### Defect formation energy, outward shift of the neighbours and maximum shift of a host atom of point defects in crystals that contain nickel

The table lists defect formation energy, outward shift of the neighbours and maximum shift of a host atom for 9 point defects in crystals that contain nickel. We compute every value with SevenNet-l3i5, running SevenNet.

| crystal | crystal structure | defect | defect formation energy (eV) | mean outward shift of neighbours (Å) | max. shift of a host atom (Å) |
|---|---|---|---|---|---|
| ZrNi2 | cubic Laves | Ni-on-Zr antisite, cell of 24 atoms | -1.6 | -0.047 | 0.320 |
| NiBi | NiAs type | Ni vacancy, cell of 31 atoms | 0.2 | -0.018 | 0.054 |
| NiS | R3m | S vacancy, cell of 29 atoms | 0.4 | 0.174 | 0.210 |
| NiMoP2 | P-3m1 | P vacancy, +0.8% biaxial strain in the (0001) plane, cell of 35 atoms | 0.8 | 0.217 | 0.327 |
| Al2NiCuPt | P3m1 | Cu vacancy, cell of 29 atoms | 0.9 | -0.051 | 0.131 |
| Ni2Si | antifluorite | Si vacancy, cell of 23 atoms | 1.4 | -0.110 | 0.110 |
| Ni3Sn | P6_3/mmc | Ni-on-Sn antisite, cell of 24 atoms | 1.4 | -0.076 | 0.079 |
| Ni2Pt2SiGe3 | Pm | Pt vacancy (next to 4 Ge, 4 Ni and 2 Si), cell of 31 atoms | 1.7 | -0.102 | 0.532 |
| VCoNiSi3 | R3m | Si-on-Co antisite (next to 7 Si and 1 V), cell of 36 atoms | 2.5 | 0.136 | 0.184 |

Sorting by outward shift of the neighbours doesn't sort the crystals by maximum shift of a host atom in any clear way. The maximum shift of a host atom runs from 0.054 Å for the Ni vacancy in NiBi up to 0.532 Å for the Pt vacancy in Ni2Pt2SiGe3.